For 19 gallium vacancies, the density of states near the Fermi level and maximum shift of a host atom were calculated with PBE using GPAW 26.7.0, and the results are given below.

| crystal | crystal structure | defect | DOS within 0.4 eV of the Fermi level (states/eV per atom) | max. shift of a host atom (Å) |
|---|---|---|---|---|
| Ga | Cmce | Ga vacancy, cell of 31 atoms | 0.32 | 0.83 |
| YGa2 | P6/mmm | Ga vacancy, cell of 23 atoms | 0.55 | 0.28 |
| GaRu | CsCl type | Ga vacancy, cell of 31 atoms | 0.95 | 0.06 |
| GaInSbAs | R3m | Ga vacancy, cell of 27 atoms | 0.31 | 0.63 |
| Ga3AlAs4 | Pm-3m | Ga vacancy, cell of 31 atoms | 0.52 | 0.13 |
| Hf5Ga3 | P6_3/mcm | Ga vacancy, cell of 31 atoms | 0.83 | 0.13 |
| GaAs | NiAs type | Ga vacancy, cell of 35 atoms | 0.52 | 0.28 |
| CaGa2 | P6_3/mmc | Ga vacancy, cell of 23 atoms | 0.31 | 0.37 |
| GaBBi2 | P3m1 | Ga vacancy, cell of 35 atoms | 0.22 | 0.42 |
| SrGa2H2 | P-3m1 | Ga vacancy, cell of 29 atoms | 0.17 | 0.44 |
| MnGa4 | Im-3m | Ga vacancy, cell of 29 atoms | 0.30 | 0.21 |
| Ga3Ge2 | R-3m | Ga vacancy (next to 6 Ga and 6 Ge), cell of 34 atoms | 0.43 | 0.16 |
| TaNbGa6 | C2/m | Ga vacancy (next to 8 Ga, 1 Nb and 3 Ta), cell of 23 atoms | 0.31 | 0.18 |
| Mn2Al2GaGe | P4mm | Ga vacancy, cell of 23 atoms | 0.48 | 0.12 |
| Nb3Ga | Pm-3n | Ga vacancy, cell of 31 atoms | 1.30 | 0.01 |
| HfTiGa4 | I-4m2 | Ga vacancy (next to 6 Ga, 4 Hf and 2 Ti), cell of 23 atoms | 0.44 | 0.16 |
| YGa5Co | P4/mmm | Ga vacancy (12-fold site), cell of 27 atoms | 0.39 | 0.06 |
| Ga2Ag | P4/mmm | Ga vacancy, cell of 23 atoms | 0.36 | 0.58 |
| Ga4C | R-3m | Ga vacancy (4-fold site), cell of 29 atoms | 0.30 | 0.42 |

Of all entries, the Ga vacancy in Ga has the largest maximum shift of a host atom, at 0.83 Å, and the Ga vacancy in Nb3Ga the smallest, at 0.01 Å. In general, a higher density of states near the Fermi level goes with a smaller maximum shift of a host atom in this table, although the relation does not hold for every pair. One deviation is found for the Ga vacancy in YGa2 and the Ga vacancy in YGa5Co. The density of states near the Fermi level is 0.55 states/eV per atom for the Ga vacancy in YGa2 and 0.39 states/eV per atom for the Ga vacancy in YGa5Co, while the maximum shift of a host atom is 0.28 Å and 0.06 Å, so the maximum shift of a host atom of the Ga vacancy in YGa2 is larger despite its higher density of states near the Fermi level. A further exception is found for the Ga vacancy in Ga2Ag and the Ga vacancy in MnGa4: the density of states near the Fermi level of the Ga vacancy in Ga2Ag is higher (0.36 states/eV per atom against 0.30 states/eV per atom), yet its maximum shift of a host atom is larger (0.58 Å against 0.21 Å).